Here the calculated change in volume per atom and distance to the site's neighbours are shown for 11 phosphorus-doped crystals. The values come from GFN1-xTB calculations carried out in tblite 0.8.0.

| crystal | crystal structure | defect | change in volume (%) | mean distance to neighbours (Å) |
|---|---|---|---|---|
| C | diamond | P-doped, cell of 54 atoms | 3.326 | 1.714 |
| VC | rock salt | P-doped, cell of 32 atoms | 2.939 | 2.228 |
| Ti4C3N | R-3m | P-doped, cell of 32 atoms | 4.039 | 2.324 |
| Ti5C2N3 | C2/m | P-doped, cell of 30 atoms | 3.791 | 2.342 |
| Si3Ge | Pmm2 | P-doped, +1% biaxial strain in the (100) plane, cell of 32 atoms | -0.482 | 2.379 |
| WS2 | P6_3/mmc | P-doped, +2% biaxial strain in the (0001) plane, cell of 24 atoms | -1.645 | 2.453 |
| SiGe | Imm2 | P-doped, −1% biaxial strain in the (001) plane, cell of 32 atoms | -0.115 | 2.457 |
| WMoSe3S | P3m1 | P-doped, −2% biaxial strain in the (0001) plane, cell of 24 atoms | -1.887 | 2.460 |
| SiGe3 | C2/m | P-doped, +1% biaxial strain in the (11-20) plane, cell of 32 atoms | 0.628 | 2.502 |
| Ge | diamond | P-doped, cell of 32 atoms | -0.655 | 2.517 |
| TaMo3S8 | Pmm2 | P-doped, cell of 24 atoms | -1.905 | 2.538 |

As a general tendency, the change in volume per atom and the distance to the site's neighbours move in opposite directions: crystals whose change in volume per atom is larger usually have a smaller distance to the site's neighbours. P-doped WS2 and P-doped SiGe3 are one counterexample. The change in volume per atom of P-doped SiGe3 (0.628 %) is larger than that of P-doped WS2 (-1.645 %), but the distance to the site's neighbours of P-doped SiGe3 (2.502 Å) is larger than that of P-doped WS2 (2.453 Å). The largest change in volume per atom in the table belongs to P-doped Ti4C3N (4.039 %), and the smallest to P-doped TaMo3S8 (-1.905 %). The 4 crystals that contain carbon have a mean change in volume per atom of 3.524 %, against -0.866 % for the rest.